Calculated minimum optical phonon frequency, maximum zone-centre phonon frequency without LO shift and mean nearest-neighbour distance of crystals that contain scandium

The table below gives calculated values of the minimum optical phonon frequency, maximum zone-centre phonon frequency without LO shift and mean nearest-neighbour distance for 17 crystals that contain scandium. All calculations used PBEsol as implemented in the unnamed plane-wave code.

| crystal | min. optical phonon at Γ (cm⁻¹) | max. phonon at Γ, no LO shift (cm⁻¹) | mean nearest-neighbour distance (Å) |
|---|---|---|---|
| Sc3ZrN4 (Pm-3m) | 238 | 531 | 2.24 |
| ScVH2 (Pmmm) | 169 | 1481 | 1.82 |
| ScInO3 (R32) | 156 | 611 | 2.09 |
| Sc2Al3BN6 (Cm) | 151 | 962 | 1.77 |
| Sc3Al2N5 (Immm) | 142 | 705 | 2.10 |
| Sc3InN4 (Cmmm) | 136 | 619 | 2.23 |
| ScGa3 (Cu3Au type) | 133 | 255 | 2.86 |
| Sc4InN5 (C2/m) | 128 | 595 | 2.21 |
| Sc2TeSe (R-3m) | 123 | 257 | 2.73 |
| Sc3AlInN5 (R3m) | 102 | 680 | 2.20 |
| Sc2Zn4FeGe2 (I4/mmm) | 74 | 275 | 2.57 |
| Sc2Se3 (Pnma) | 60 | 272 | 2.72 |
| ScInSe2 (R3m) | 50 | 273 | 2.81 |
| Sc2Ge2Te4Se (Cm) | 41 | 229 | 2.76 |
| ScB2N3 (P3m1) | -128 | 1137 | 1.63 |
| LaYSc2O6 (P4/mmm) | -211 | 796 | 2.15 |
| Sc4BN5 (C2/m) | -602 | 678 | 2.06 |

- With few exceptions, the mean nearest-neighbour distance is smaller where the maximum zone-centre phonon frequency without LO shift is higher.
- Exceptions do occur. Sc3AlInN5 has a higher maximum zone-centre phonon frequency without LO shift than ScInO3 (680 cm⁻¹ against 611 cm⁻¹), yet its mean nearest-neighbour distance is larger (2.20 Å against 2.09 Å).
- Likewise, LaYSc2O6 shows a higher maximum zone-centre phonon frequency without LO shift than Sc4BN5 (796 cm⁻¹ and 678 cm⁻¹, respectively) but a mean nearest-neighbour distance that is larger (2.15 Å against 2.06 Å).
- At 2.86 Å, the mean nearest-neighbour distance of ScGa3 is the largest in the table. That of ScB2N3, 1.63 Å, is the smallest.

Imaginary frequencies appear in the table as negative values. Their presence shows that the structure is dynamically unstable in the form considered.